Calculations with SevenNet-l3i5, run in SevenNet, provide the substitution energy, change in volume per atom and distance to the site's neighbours of the 9 phosphorus-doped crystals that contain carbon in the table below.

| crystal | crystal structure | defect | substitution energy (eV) | change in volume (%) | mean distance to neighbours (Å) |
|---|---|---|---|---|---|
| NaCNO | R3m | P-doped, cell of 32 atoms | 2.21 | 4.054 | 1.5917 |
| ThB2C | R-3m | P-doped, cell of 24 atoms | 0.26 | 2.577 | 1.7343 |
| Si5SnC6 | P3m1 | P-doped, cell of 36 atoms | 0.61 | 2.526 | 2.2161 |
| ZrHfAl4C5 | R3m | P-doped, cell of 33 atoms | −0.03 | 3.125 | 2.2948 |
| Si3SnC4 | P3m1 | P-doped, cell of 32 atoms | 1.55 | 2.899 | 2.3416 |
| Ti4NbAl2C3 | R3m | P-doped, cell of 40 atoms | 0.77 | 2.098 | 2.3535 |
| HfTa3C4 | Pm-3m | P-doped, cell of 32 atoms | 1.02 | 2.572 | 2.4322 |
| Hf2InC | P6_3/mmc | P-doped, cell of 32 atoms | −0.05 | 2.174 | 2.4545 |
| Ta3Nb3B4C2 | P-3m1 | P-doped, cell of 36 atoms | −0.13 | 2.347 | 2.4733 |

As a rule, the distance to the site's neighbours is smaller where the change in volume per atom is larger. The tendency does not hold for P-doped ZrHfAl4C5 and P-doped ThB2C. Although P-doped ZrHfAl4C5 has a larger change in volume per atom (3.125 % against 2.577 %), its distance to the site's neighbours is larger than that of P-doped ThB2C (2.2948 Å against 1.7343 Å). P-doped ThB2C and P-doped HfTa3C4 have nearly the same change in volume per atom (2.577 % and 2.572 %) but clearly different distances to the site's neighbours (1.7343 Å and 2.4322 Å).

All defects here carry no charge, and their energies assume that atoms are exchanged with the pure elements.